### Worked example with crystals of space group R-3 and their band gaps

We calculated the band gaps for 13 crystals of space group R-3 and collected the results in the table below. The method was HSE06@PBE, and the program was GPAW. All structures had been relaxed with PBEsol before we ran the calculations described here. The mean atomic mass depended only on the formula, so it was not part of the calculated results.

\begin{tabular}{lrr}
\hline
crystal & mean atomic mass (u) & band gap (eV) \\
\hline
GaInF6 & 37.3 & 6.829 \\
Ba2LaSbO6 & 63.1 & 5.930 \\
SrSnB2O6 & 32.4 & 5.702 \\
La2TeO6 & 55.7 & 5.598 \\
CsBiF6 & 57.0 & 5.413 \\
Mg6WTeO12 & 32.5 & 5.124 \\
C & 12.0 & 4.572 \\
LiAuF6 & 39.7 & 4.338 \\
Ba2TaBiO6 & 76.1 & 3.694 \\
In2O3 & 55.5 & 2.660 \\
Li16Ta2P8O & 27.3 & 2.491 \\
Li16Ta2As8O & 40.3 & 2.291 \\
AgSbS2 & 73.4 & 1.130 \\
\hline
\end{tabular}

Sorting the crystals by band gap did not put the mean atomic mass in any clear order.